## Computed density of states near the Fermi level, Poisson's ratio and entropy at 298 K of crystals with the Heusler structure

The density of states near the Fermi level, Poisson's ratio and entropy at 298 K of 13 crystals with the Heusler structure were determined by PBEsol calculations in Quantum ESPRESSO 7.5 and are presented below.

\begin{tabular}{lrrr}
\hline
crystal & DOS within 0.2 eV of the Fermi level (states/eV per atom) & Poisson's ratio & entropy at 298 K (J/(K·mol of atoms)) \\
\hline
Li2MgIn & 0.30 & 0.213 & 30 \\
Li2MgTl & 0.30 & 0.232 & 33 \\
LiAl2Pt & 0.24 & 0.283 & 25 \\
AlGaRu2 & 0.82 & 0.288 & 29 \\
Al2CoCu & 0.51 & 0.312 & 27 \\
TiAlCu2 & 0.41 & 0.313 & 30 \\
LiAg2Si & 0.24 & 0.319 & 34 \\
HfAlCu2 & 0.30 & 0.335 & 34 \\
AlRu2Mo & 0.91 & 0.338 & 30 \\
Li2AgAu & 0.27 & 0.380 & 34 \\
TiNbMo2 & 1.09 & 0.394 & 31 \\
TaGaNi2 & 0.55 & 0.402 & 37 \\
HfAlAu2 & 0.30 & 0.425 & 47 \\
\hline
\end{tabular}

A higher entropy at 298 K is, for the most part, accompanied by a higher Poisson's ratio. A counterexample is given by Li2MgIn and Al2CoCu. With an entropy at 298 K of 30 J/(K·mol of atoms), Li2MgIn exceeds Al2CoCu (27 J/(K·mol of atoms)) in this respect, but its Poisson's ratio, 0.213, is lower than the 0.312 found for Al2CoCu.

Another deviation is found for Li2MgTl relative to TiAlCu2. Despite a higher entropy at 298 K (33 J/(K·mol of atoms) versus 30 J/(K·mol of atoms)), Li2MgTl has a Poisson's ratio of 0.232, which is lower than the 0.313 obtained for TiAlCu2. Among the crystals considered, HfAlAu2 has the highest Poisson's ratio (0.425), while Li2MgIn has the lowest (0.213).